For 10 crystals that contain iron, I computed the volume per atom and maximum atomic spin moment with VASP at the PBE level, and the results are collected in the following table. The mean atomic mass is fixed by the formula of each crystal and is therefore not a calculated result.

```
crystal,mean atomic mass (u),volume per atom (Å³),max. spin moment of an atom (μB)
Hf2FeNi3 (P6_3/mmc),98.2,13.70,0.29
Fe2Co2NiPt (P4/mmm),80.6,12.20,2.77
YFe10Re2 (Immm),78.4,13.12,2.50
Fe2Ni8PdPt (Pm),73.6,11.91,2.95
Mn2Fe3Ni7 (Pmmm),57.4,11.51,3.16
VFe2Ni (R-3m),55.3,11.46,1.83
V6Fe16Si7 (Fm-3m),48.1,11.67,1.39
V3Fe3C4 (Amm2),36.8,9.21,1.35
FeCoF4 (Cmmm),31.8,12.20,3.72
NaFeO2 (C2/m),27.7,10.85,3.79
```

- Crystals with a higher mean atomic mass mostly have a larger volume per atom as well.
- Mn2Fe3Ni7 does not fit this tendency: its mean atomic mass is higher than that of FeCoF4 (57.4 u against 31.8 u), yet its volume per atom is smaller (11.51 Å³ against 12.20 Å³).
- The 3 crystals that contain vanadium have a mean volume per atom of 10.78 Å³, and the others one of 12.21 Å³.
- Among these crystals, the volume per atom reaches its maximum of 13.70 Å³ for Hf2FeNi3 and its minimum of 9.21 Å³ for V3Fe3C4.

PBE generally gives slightly larger volumes than measured, and hence slightly lower densities.